# Formation energies for a set of crystals of four elements

PBE calculations in CP2K 2026.2 gave the formation energies listed here for 11 crystals of four elements. The column of mean atomic mass is taken from the formula alone.

| crystal | structure | mean atomic mass (u) | formation energy (eV/atom) |
|---|---|---|---|
| GaCuBiI | P6_3mc | 117 | 0.1678 |
| Na2TaNbN4 | C2/m | 47 | -0.9161 |
| ZrHfNb2O8 | Pm | 49 | -2.8963 |
| TlBiTeSe | P4/mmm | 155 | -0.2607 |
| LiGe2BiP4 | I-4 | 61 | -0.0358 |
| MgZn2Cd3O6 | P3m1 | 49 | -1.3627 |
| GaIn2As2N | P3m1 | 77 | 0.0387 |
| HfTi2CN2 | I4/mmm | 52 | -1.4767 |
| Ta2Nb2As3P | P1 | 100 | -0.7008 |
| CaLaAl2O6 | Fm-3m | 33 | -2.9197 |
| Zr4Ni3PdSn4 | P-43m | 94 | -0.6706 |

The mean atomic mass mostly rises with the formation energy: a higher formation energy tends to come with a higher mean atomic mass. LiGe2BiP4 goes against this: its formation energy is higher than that of Ta2Nb2As3P (-0.0358 eV/atom against -0.7008 eV/atom), yet its mean atomic mass is lower (61 u against 100 u). Averaged over the 3 crystals that contain oxygen, the formation energy is -2.3929 eV/atom, against -0.4818 eV/atom for the remainder. The formation energy ranges from -2.9197 eV/atom for CaLaAl2O6 to 0.1678 eV/atom for GaCuBiI.